# Calculated Fermi velocity, Grüneisen parameter, longitudinal speed of sound and density of states near the Fermi level of crystals with the half-Heusler structure

All values in the table were calculated with PBEsol in VASP and give the Fermi velocity, Grüneisen parameter, longitudinal speed of sound and density of states near the Fermi level of 6 crystals with the half-Heusler structure.

| crystal | mean Fermi velocity (×10⁵ m/s) | Grüneisen parameter at 300 K | longitudinal speed of sound (km/s) | DOS within 0.2 eV of the Fermi level (states/eV per atom) |
|---|---|---|---|---|
| LuZnSn | 6.42 | 2.18 | 3.411 | 0.519 |
| MgAuSn | 10.09 | 1.80 | 3.726 | 0.339 |
| MgPtSb | 8.06 | 1.82 | 4.089 | 0.409 |
| AlCuAg | 11.41 | 1.82 | 4.106 | 0.387 |
| LiMgSb | 5.79 | 1.16 | 4.600 | 0.209 |
| NiSiGe | 7.56 | 1.75 | 5.564 | 0.331 |

NiSiGe has the highest longitudinal speed of sound in the table (5.564 km/s), and LuZnSn has the lowest longitudinal speed of sound (3.411 km/s). Where the density of states near the Fermi level is higher, the longitudinal speed of sound is mostly lower. Against this tendency, MgPtSb has a higher density of states near the Fermi level than MgAuSn (0.409 states/eV per atom and 0.339 states/eV per atom) and still a higher longitudinal speed of sound (4.089 km/s and 3.726 km/s).